For 9 crystals of space group R32, we report the band gaps as obtained from calculations with rSCAN, run in VASP. The calculations start from crystal structures that had previously been relaxed with PBEsol. No calculation is needed for the mean atomic mass, which is obtained from the composition given by the formula.

```
crystal    mean atomic mass (u)  band gap (eV)
Al3GaO6                    24.7            5.6
ScGaO3                     32.5            4.6
ZrAl2PbO6                  44.8            2.4
Sc2ZrPbO6                  48.4            2.8
GaIn3O6                    51.0            2.0
Y2ZrPbO6                   57.2            2.3
TaNb2N3                    68.1            0.0
Co2NiRh3                   80.9            0.0
ZrPbBi2O6                  81.2            1.3
```

The mean atomic masses and band gaps in the table broadly move in opposite directions, so that a crystal with a higher mean atomic mass usually has a smaller band gap. One departure from this trend is ZrPbBi2O6: its mean atomic mass of 81.2 u is higher than that of TaNb2N3 (68.1 u), yet its band gap, 1.3 eV, is larger than the 0.0 eV of TaNb2N3.